We computed effective electron mass, volume per atom and band gap with PBE in VASP for 8 crystals that contain caesium, and the table gives the results. The mean atomic mass in the table is not a calculated result: it follows directly from the chemical formula.

| crystal | mean atomic mass (u) | electron mass (mₑ) | volume per atom (Å³) | band gap (eV) |
|---|---|---|---|---|
| Cs3ScV2O8 (P-3m1) | 48.11 | 1.3 | 18.701 | 3.0 |
| Cs2BiPO4 (C2) | 71.22 | 1.0 | 23.987 | 1.8 |
| Cs2NiPd2Se4 (Fmmm) | 94.80 | 0.9 | 30.392 | 0.8 |
| Cs4Sb3P3 (Cm) | 98.98 | 0.7 | 45.748 | 0.5 |
| Cs4ZrSnI12 (R-3m) | 125.80 | 0.5 | 48.374 | 0.6 |
| CsLiAu2S2 (C2/m) | 99.65 | 0.4 | 32.618 | 2.0 |
| Cs4BaBr6 (R-3c) | 104.40 | 0.4 | 47.756 | 4.3 |
| Cs3GaP2 (C2/c) | 88.40 | 0.3 | 47.073 | 1.1 |

The volume per atom and the mean atomic mass move in the same direction for most of these crystals, with a larger volume per atom generally meaning a higher mean atomic mass. The tendency does not hold for Cs3GaP2 and CsLiAu2S2. The volume per atom is 47.073 Å³ for Cs3GaP2 and 32.618 Å³ for CsLiAu2S2, while the mean atomic mass is 88.40 u and 99.65 u respectively, so the mean atomic mass of Cs3GaP2 is lower. For the volume per atom, the extremes are Cs4ZrSnI12 (48.374 Å³) and Cs3ScV2O8 (18.701 Å³). As a rule, PBE underestimates band gaps compared with measurement.